**Computed electronic permittivity, static permittivity and volume per atom for crystals that contain oxygen**

So we have 8 crystals that contain oxygen. For each, the table shows the electronic permittivity, static permittivity and volume per atom, calculated with PBEsol. The code was VASP.

| crystal | electronic relative permittivity | static relative permittivity | volume per atom (Å³) |
|---|---|---|---|
| SnSiO4 (P2_1/c) | 4.07 | 15 | 9.8 |
| Li3VO4 (Pmn2_1) | 3.25 | 7 | 10.5 |
| CeHf3O8 (Pm-3m) | 5.98 | 37 | 11.2 |
| BAsO4 (I-4) | 3.10 | 6 | 11.6 |
| ScBiO3 (P3m1) | 7.05 | 77 | 13.1 |
| Na8SO3 (Pm-3m) | 3.45 | 8 | 16.3 |
| KClO3 (P2_1/m) | 2.31 | 5 | 17.3 |
| VTlO3 (R-3) | 4.21 | 8 | 24.1 |

Now compare the electronic permittivity with the static permittivity. A higher electronic permittivity mostly comes with a higher static permittivity. The trend isn't perfect. Compare VTlO3 with SnSiO4. Electronic permittivity: 4.21 and 4.07. Static permittivity: 8 and 15. So VTlO3 has the higher electronic permittivity, but its static permittivity is lower. The electronic permittivity runs from 2.31 for KClO3 up to 7.05 for ScBiO3.